### Calculated maximum gap near the Fermi level and maximum atomic spin moment of point defects in crystals that contain oxygen

In this exercise we work with 10 point defects in crystals that contain oxygen, whose maximum gap near the Fermi level and maximum atomic spin moment were computed at the PW91 level in SIESTA 5.4.2. Before these calculations, all structures were relaxed with a different method, PBE.

| crystal | crystal structure | defect | max. gap near the Fermi level (eV) | max. spin moment of an atom (μB) |
|---|---|---|---|---|
| Y2Si2O7 | C2/m | Si vacancy, cell of 32 atoms | 3.830 | 0.942 |
| Mg2Al3GaO8 | C2/m | Na-doped, cell of 28 atoms | 3.263 | 0.211 |
| BaTiAl2O6 | R-3 | Ge-doped, cell of 40 atoms | 3.020 | 0.265 |
| Li2HfWO6 | R3 | Sc-doped, cell of 40 atoms | 2.850 | 0.138 |
| Li2TaNbO6 | R3 | Li-on-Nb antisite, cell of 40 atoms | 2.526 | 0.848 |
| CaV2O6 | C2/m | O vacancy (site 3 of 3), cell of 26 atoms | 2.199 | 1.715 |
| LuBi2ClO4 | P4/mmm | 25% Ti | 1.323 | 0.839 |
| MgZn2O3 | P3m1 | 5.56% N | 1.278 | 0.671 |
| GaInO3 | P6_3/mmc | N-doped, cell of 30 atoms | 1.190 | 0.831 |
| TaNbO5 | Pmn2_1 | P-doped, cell of 28 atoms | 0.345 | 0.718 |

The maximum atomic spin moment ranges from 0.138 μB for Sc-doped Li2HfWO6 up to 1.715 μB for the O vacancy in CaV2O6. Within this table, maximum gap near the Fermi level and maximum atomic spin moment show no clear relation.